Here we collect 6 films that contain tellurium and their work function and density of states near the Fermi level. Every value was calculated with LDA, using CP2K. We relaxed the structures with r2SCAN first and then ran the calculations on them.

| crystal | crystal structure | film | work function (eV) | DOS within 0.2 eV of the Fermi level (states/eV per atom) |
|---|---|---|---|---|
| Al2GaInTe3Se(010) | Immm | 11.7 Å | 4.476 | 0.4 |
| La2SbTe3(100) | P4/nmm | 11.1 Å | 4.860 | 0.5 |
| Sc5GeTe4(110) | I4/m | 12.9 Å | 3.627 | 0.7 |
| Cu2SnTe3(100) | Imm2 | 8.6 Å | 5.192 | 0.6 |
| In3SbTe2(100) | Immm | 8.6 Å | 4.670 | 0.3 |
| Cu3SbTe4(100) | I-42m | 6.0 Å | 5.103 | 0.5 |

The largest work function in the table belongs to Cu2SnTe3(100) (5.192 eV), the smallest work function to Sc5GeTe4(110) (3.627 eV). Sorting by work function does not bring the density of states near the Fermi level into any recognisable order.